For 11 crystals of space group I-4m2, the band gap, density, formation energy and mean nearest-neighbour distance were computed with r2SCAN, using VASP. The results are given in the table. Whether all of these crystals can be made is not something these calculations show, and some of them exist only on paper.

```
crystal    band gap (eV)  density (g/cm³)  formation energy (eV/atom)  mean nearest-neighbour distance (Å)
TaVBi2O8           3.048              7.1                       -2.21                                1.886
Al2GaN3            3.788              4.3                       -1.33                                1.900
Hf2NbAlN4          0.000             10.3                       -1.54                                2.104
ScGaIn2N4          0.567              7.1                       -0.50                                2.179
Ga2GeS4            0.000              4.3                       -0.38                                2.380
AlIn2AsP2          1.365              4.4                       -0.47                                2.490
CdHgSeS            0.236              6.4                       -0.49                                2.590
AlIn2Bi2P          0.000              6.1                       -0.10                                2.683
GeSb2S4            0.000              4.6                       -0.14                                2.706
Cd4TeSeS2          0.000              6.5                       -0.57                                2.731
AgSbTeSe           0.000              7.0                       -0.08                                2.859
```

The mean nearest-neighbour distance and the formation energy tend to go together in this table: a larger mean nearest-neighbour distance usually comes with a higher formation energy. The trend does not hold for Cd4TeSeS2 and Ga2GeS4. The mean nearest-neighbour distance is 2.731 Å for Cd4TeSeS2 and 2.380 Å for Ga2GeS4, while the formation energy is -0.57 eV/atom and -0.38 eV/atom respectively, so the formation energy of Cd4TeSeS2 is lower. Compare TaVBi2O8 and Al2GaN3. Their mean nearest-neighbour distances are almost equal, 1.886 Å and 1.900 Å, while the formation energy is -2.21 eV/atom for TaVBi2O8 and -1.33 eV/atom for Al2GaN3.